Crystals of space group P2_1, with calculated mean nearest-neighbour distance and density

The following 11 crystals of space group P2_1 were calculated with r2SCAN in GPAW 26.7.0, and the table reports their mean nearest-neighbour distance and density. Of the quantities listed, the mean atomic mass is the one determined by the formula and not by the calculations.

| crystal | mean atomic mass (u) | mean nearest-neighbour distance (Å) | density (g/cm³) |
|---|---|---|---|
| SiGeO4 | 27.5 | 1.64 | 2.98 |
| ZrTiO4 | 33.8 | 1.99 | 5.26 |
| HfMoO4 | 56.4 | 2.05 | 8.56 |
| Co2SiGe | 54.6 | 2.33 | 8.02 |
| GaRu2P | 75.7 | 2.34 | 9.16 |
| NiRuSi2 | 54.0 | 2.37 | 7.42 |
| SiGe | 50.4 | 2.42 | 4.26 |
| PdRuSiGe | 77.1 | 2.46 | 9.13 |
| RuMoGe2 | 85.6 | 2.47 | 9.61 |
| InCo2Sb | 88.6 | 2.53 | 9.59 |
| Ge4SnPb | 102.7 | 2.54 | 6.22 |

The highest density in the table belongs to RuMoGe2 (9.61 g/cm³), and the lowest to SiGeO4 (2.98 g/cm³). There is a general tendency for the density to increase along with the mean atomic mass, with some departures from it. One departure concerns Ge4SnPb and GaRu2P. The mean atomic mass is 102.7 u for Ge4SnPb and 75.7 u for GaRu2P, while the density is 6.22 g/cm³ and 9.16 g/cm³ respectively, so the density of Ge4SnPb is lower despite the higher mean atomic mass. The atoms of Ge4SnPb occupy more space than those of GaRu2P (27.42 Å³ against 13.73 Å³ per atom). This outweighs their greater mass and makes Ge4SnPb the less dense crystal, since density is the mean atomic mass divided by the volume per atom.